Listed below are density, Debye temperature and longitudinal speed of sound for 9 crystals that contain niobium. None of the values is measured, since all come from MACE-MPA-0 calculations in MACE.

| crystal | density (g/cm³) | elastic Debye temperature (K) | longitudinal speed of sound (km/s) |
|---|---|---|---|
| Ta2NbVC4 (P4/mmm) | 10.683 | 653 | 7.581 |
| NbRh (P4/mmm) | 10.156 | 358 | 5.538 |
| HfNbC2 (P-3m1) | 9.785 | 482 | 6.300 |
| Ti2NbRu3 (P4/mmm) | 9.052 | 382 | 5.885 |
| NbWSi3Ge (Amm2) | 8.388 | 570 | 7.034 |
| Ta3NbN4O4 (Cm) | 7.513 | 406 | 6.153 |
| HfNb3O8 (Imm2) | 6.513 | 496 | 6.959 |
| Ti2NbCN2 (P3m1) | 6.223 | 778 | 8.917 |
| TaNbV2O10 (Pm) | 4.673 | 450 | 6.173 |

The density and the Debye temperature do not appear to be related in any clear way in these data.